We calculated the band gap and mean nearest-neighbour distance of 12 sheets that contain selenium with PW91, using VASP, and the results are listed below.

| crystal | band gap (eV) | mean nearest-neighbour distance (Å) |
|---|---|---|
| GaIn2Sb3Te3Se6 | 0.570 | 2.781 |
| MoTeSe | 1.258 | 2.616 |
| NbWSe2S2 | 0.000 | 2.488 |
| NbSeS | 0.000 | 2.536 |
| W2MoTe3Se3 | 1.266 | 2.616 |
| TaWSe2S2 | 0.000 | 2.490 |
| WMo2Te3Se3 | 1.227 | 2.614 |
| HfSnSe4 | 0.000 | 2.704 |
| HfSe2 | 0.637 | 2.686 |
| TaSnSeS3 | 0.000 | 2.500 |
| TiSnSe4 | 0.000 | 2.616 |
| GaInSe2 | 1.489 | 2.530 |

In this table there is no clear relation between mean nearest-neighbour distance and band gap. The mean nearest-neighbour distance ranges from 2.488 Å for NbWSe2S2 up to 2.781 Å for GaIn2Sb3Te3Se6. WMo2Te3Se3 and TiSnSe4 have nearly the same mean nearest-neighbour distance (2.614 Å and 2.616 Å), but their band gap differs clearly: 1.227 eV against 0.000 eV.